Computed volume per atom, minimum direct gap and density for a set of crystals that contain oxygen

The following table contains calculated values of volume per atom, minimum direct gap and density for 12 crystals that contain oxygen. The calculations were carried out in the unnamed code with r2SCAN.

| crystal | structure | volume per atom (Å³) | minimum direct gap (eV) | density (g/cm³) |
|---|---|---|---|---|
| Lu2O3 | R3m | 14.173 | 3.2 | 9.3 |
| GaPb2SbO6 | P4/mmm | 12.523 | 1.5 | 9.3 |
| Lu4S5O | C2 | 21.648 | 2.9 | 6.7 |
| Sr2ZrHfO6 | Amm2 | 14.142 | 4.4 | 6.4 |
| Sr2ZrSnO6 | P4/mbm | 13.585 | 3.7 | 5.9 |
| KLuZr2O6 | Pmm2 | 14.646 | 4.5 | 5.6 |
| Mg4HfSnO8 | C2/m | 11.632 | 3.8 | 5.3 |
| SrZn2O3 | Cmmm | 13.895 | 1.7 | 5.3 |
| LaYV2O8 | I-4 | 12.624 | 3.3 | 5.0 |
| Li2NbSbO6 | P4/m | 11.211 | 3.1 | 4.8 |
| YScV2O8 | I-4 | 11.104 | 2.9 | 4.5 |
| Sc3GaO6 | R-3 | 11.634 | 4.9 | 4.3 |

The volume per atom of Lu2O3 (14.173 Å³) is close to that of Sr2ZrHfO6 (14.142 Å³). Their density, however, differs clearly, with 9.3 g/cm³ for Lu2O3 against 6.4 g/cm³ for Sr2ZrHfO6. In general, the density tends to be higher where the volume per atom is larger. This is a tendency, not a strict rule. Not all crystals follow the trend, as KLuZr2O6 and GaPb2SbO6 show. The volume per atom is larger for KLuZr2O6 (14.646 Å³ versus 12.523 Å³), but the density of KLuZr2O6, 5.6 g/cm³, is lower than that of GaPb2SbO6, 9.3 g/cm³. To calculate a density, the mean atomic mass (in u) is divided by the volume per atom (in Å³), and the quotient is multiplied by 1.6605. The result is then in g/cm³. When the mean density is taken separately, 7.2 g/cm³ is obtained for the 3 crystals that contain lutetium and 5.6 g/cm³ for the others.